## Point defects in crystals that contain nitrogen: maximum atomic spin moment and maximum gap near the Fermi level

Below are calculated maximum atomic spin moment and maximum gap near the Fermi level for 6 point defects in crystals that contain nitrogen. Method: PBEsol+D3, program: GPAW 26.7.0. Structures: relaxed earlier with PBE, then used as they were.

```
crystal    crystal structure                                      defect  max. spin moment of an atom (μB)  max. gap near the Fermi level (eV)
MgZnSi2N4                 Pc  Si vacancy (site 2 of 2), cell of 31 atoms                             0.274                               2.381
NaNO3                   R-3c                  Hg-doped, cell of 40 atoms                             0.337                               1.461
Al2GaBN4                Aem2            N interstitial, cell of 33 atoms                             0.249                               0.869
GaInN2                  P3m1            N interstitial, cell of 37 atoms                             0.200                               0.406
Si2N2O                Cmc2_1                  As-doped, cell of 30 atoms                             0.300                               2.827
Ge3N4                  Fd-3m  Ge vacancy (6-fold site), cell of 27 atoms                             0.221                               0.306
```

Hg-doped NaNO3 has the largest maximum atomic spin moment in the table at 0.337 μB, and the N interstitial in GaInN2 the smallest at 0.200 μB. Maximum atomic spin moment and maximum gap near the Fermi level tend to move together here. The crystals with a larger maximum atomic spin moment mostly show a larger maximum gap near the Fermi level. Hg-doped NaNO3 and the Si vacancy in MgZnSi2N4 go against this. Hg-doped NaNO3 has the larger maximum atomic spin moment of the two (0.337 μB against 0.274 μB), yet its maximum gap near the Fermi level is smaller: 1.461 eV against 2.381 eV.